Calculations with PBEsol in VASP 6.6.1 give the formation energy and volume per atom of the 8 crystals of space group Cm shown in the table.

| crystal | formation energy (eV/atom) | volume per atom (Å³) |
|---|---|---|
| GaIn2As3 | -0.219 | 26.3 |
| Ga3SbAs2 | -0.229 | 24.5 |
| Zr3NbMo2N6 | -1.215 | 11.2 |
| VMoSiGe3 | -0.297 | 14.2 |
| CoNi7SiGe7 | -0.398 | 12.9 |
| TaNbN | -1.091 | 13.1 |
| Hf2NbW2N5 | -1.091 | 10.7 |
| Li4Nb4SO7 | -2.324 | 10.3 |

Of all entries, GaIn2As3 has the largest volume per atom (26.3 Å³) and Li4Nb4SO7 the smallest (10.3 Å³). The volume per atom and the formation energy tend to rise together: where the volume per atom is larger, the formation energy is usually higher too. Compare Zr3NbMo2N6 and Hf2NbW2N5: the volume per atom is 11.2 Å³ for Zr3NbMo2N6 and 10.7 Å³ for Hf2NbW2N5, so Zr3NbMo2N6 has the larger volume per atom. Its formation energy, however, is lower: -1.215 eV/atom against -1.091 eV/atom. Split the table into the 4 crystals that contain niobium and the rest. The mean volume per atom is 11.3 Å³ for the first group and 19.5 Å³ for the second.